For 6 point defects in crystals that contain bismuth, VASP calculations at the HSE06 level give the maximum atomic spin moment and gap between filled and empty levels shown below. The structures used here were relaxed with r2SCAN+rVV10 in advance.

```
crystal     crystal structure                                      defect  max. spin moment of an atom (μB)  gap between filled and empty levels (eV)
ScGeBiTe4                 R3m                  Ti-doped, cell of 28 atoms                              0.99                                     0.000
ScGeBi3Te7               P3m1  Bi vacancy (site 2 of 3), cell of 35 atoms                              0.17                                     0.000
GeBi4Se7                P-3m1                  Sn-doped, cell of 36 atoms                              0.21                                     0.321
BiSb3Se6                  R3m                  Si-doped, cell of 30 atoms                              0.22                                     0.344
GeBi2Te4                 R-3m                  Ti-doped, cell of 28 atoms                              0.94                                     1.017
SrBi2O4                  C2/m                   P-doped, cell of 28 atoms                              0.35                                     1.445
```

The gap between filled and empty levels does not follow the maximum atomic spin moment in any clear way.